### Computed defect formation energy and maximum shift of a host atom of selected point defects in crystals that contain yttrium

This table covers 13 point defects in crystals that contain yttrium. For each of them it gives the defect formation energy and maximum shift of a host atom. The values come from MACE-MPA-0+D3(BJ) calculations run in MACE 0.3.16.

| crystal | crystal structure | defect | defect formation energy (eV) | max. shift of a host atom (Å) |
|---|---|---|---|---|
| Y2TaNbO8 | C2 | Y vacancy (site 1 of 2), cell of 23 atoms | 13.15 | 0.79 |
| YAl3O6 | R3 | Al vacancy (site 2 of 3), cell of 39 atoms | 10.66 | 0.32 |
| YScAlN3 | P3m1 | Y-on-Sc antisite, cell of 24 atoms | 0.95 | 0.08 |
| LiYS2 | R-3m | Cu interstitial, cell of 29 atoms | 1.20 | 0.29 |
| Y2SiGeO7 | Cm | O vacancy (site 4 of 5), cell of 32 atoms | 4.43 | 0.33 |
| YGaN2 | P-4m2 | Y interstitial, cell of 33 atoms | -0.99 | 1.15 |
| YNbO4 | C2/c | O vacancy (3-fold site), cell of 23 atoms | 5.89 | 0.17 |
| Y2Sc2AlN5 | R3m | Y vacancy (site 2 of 2), cell of 29 atoms | 7.03 | 0.15 |
| Y2Sc3AlN6 | C2/m | N interstitial, cell of 37 atoms | 2.08 | 0.84 |
| YTaSi2O8 | I-4m2 | O vacancy (site 1 of 2), cell of 35 atoms | 5.92 | 0.19 |
| Y2GaInN4 | R-3m | Y interstitial, cell of 33 atoms | 0.34 | 4.63 |
| Y2InN3 | P-3m1 | Y-on-In antisite, cell of 24 atoms | -4.03 | 0.04 |
| YSc2AlO6 | Cm | Al-on-Sc antisite (site 2 of 2), cell of 30 atoms | 1.54 | 0.55 |

The defect formation energies and the maximum shifts of a host atom of these crystals appear unrelated. The defect formation energy ranges from -4.03 eV for the Y-on-In antisite in Y2InN3 to 13.15 eV for the Y vacancy in Y2TaNbO8. The mean defect formation energy is 6.93 eV for the 6 crystals that contain oxygen. For the rest it is 0.94 eV. Each defect is neutral. Its energy counts exchanged atoms against the pure elements.